Crystals of space group P3m1: mean nearest-neighbour distance, elastic constant C33 and Young's modulus

The table lists the mean nearest-neighbour distance, elastic constant C33 and Young's modulus of 8 crystals of space group P3m1, which we calculate with PET-OMAD-S in UPET 0.3.1.

```json
[
  {"crystal": "InBiTe", "mean nearest-neighbour distance (Å)": 3.0737, "C33 (GPa)": 58.7, "Young's modulus (GPa)": 14.9},
  {"crystal": "Ga2InBi2Sb", "mean nearest-neighbour distance (Å)": 2.7217, "C33 (GPa)": 74.6, "Young's modulus (GPa)": 46.6},
  {"crystal": "Mg2Cd4Se5S", "mean nearest-neighbour distance (Å)": 2.5804, "C33 (GPa)": 77.0, "Young's modulus (GPa)": 37.4},
  {"crystal": "Zn3HgTe2S2", "mean nearest-neighbour distance (Å)": 2.4553, "C33 (GPa)": 112.4, "Young's modulus (GPa)": 52.0},
  {"crystal": "AlIn2As2P", "mean nearest-neighbour distance (Å)": 2.5052, "C33 (GPa)": 116.8, "Young's modulus (GPa)": 76.1},
  {"crystal": "AgGaS2", "mean nearest-neighbour distance (Å)": 2.4278, "C33 (GPa)": 181.7, "Young's modulus (GPa)": 36.4},
  {"crystal": "ScGaInN3", "mean nearest-neighbour distance (Å)": 2.2019, "C33 (GPa)": 371.7, "Young's modulus (GPa)": 241.7},
  {"crystal": "ZrHfTi2Nb2N6", "mean nearest-neighbour distance (Å)": 2.1671, "C33 (GPa)": 390.2, "Young's modulus (GPa)": 354.7}
]
```

ZrHfTi2Nb2N6 shows the highest elastic constant C33 in the table (390.2 GPa), while InBiTe shows the lowest (58.7 GPa). A larger mean nearest-neighbour distance tends to go with a lower elastic constant C33 in this set. AlIn2As2P and Zn3HgTe2S2 run against this tendency: AlIn2As2P has the larger mean nearest-neighbour distance of the two (2.5052 Å against 2.4553 Å), yet its elastic constant C33, 116.8 GPa, is higher than that of Zn3HgTe2S2, 112.4 GPa.